Calculated outward shift of the neighbours, defect formation energy and maximum shift of a host atom of hafnium vacancies

For 7 hafnium vacancies, the outward shift of the neighbours, defect formation energy and maximum shift of a host atom listed here come from calculations with MACE-MPA-0, carried out in MACE.

```
crystal,crystal structure,defect,mean outward shift of neighbours (Å),defect formation energy (eV),max. shift of a host atom (Å)
BaHfAl4,R3m,"Hf vacancy, +1% biaxial strain in the (111) plane, cell of 23 atoms",0.1,0.20,0.48
ScHf6N8,Fm-3m,"Hf vacancy, cell of 29 atoms",0.1,4.41,0.15
HfPd3,P6_3/mmc,"Hf vacancy (site 1 of 2), cell of 31 atoms",0.0,4.07,0.15
Hf2PN,R-3m,"Hf vacancy, cell of 27 atoms",0.1,2.45,0.13
Hf2Ti2CN3,Pmm2,"Hf vacancy (site 1 of 2), cell of 31 atoms",0.0,4.48,0.11
ZrHf2C3,P-3m1,"Hf vacancy, cell of 23 atoms",0.1,8.24,0.11
HfNbC2,P4/mmm,"Hf vacancy, cell of 31 atoms",0.0,7.07,0.06
```

Of all the crystals listed, the Hf vacancy in BaHfAl4 has the largest maximum shift of a host atom, namely 0.48 Å, and the Hf vacancy in HfNbC2 the smallest, namely 0.06 Å. As a rule, crystals with a higher defect formation energy here have a smaller maximum shift of a host atom, though the pattern is not without exceptions. The Hf vacancy in ScHf6N8 and the Hf vacancy in Hf2PN go against the tendency: the Hf vacancy in ScHf6N8 has the higher defect formation energy of the two (4.41 eV against 2.45 eV), while its maximum shift of a host atom is larger (0.15 Å against 0.13 Å). Averaged over the 3 crystals that contain carbon, the maximum shift of a host atom comes to 0.09 Å. The remaining crystals average 0.23 Å. The defect energies assume neutral defects and atoms that are exchanged with the pure elements.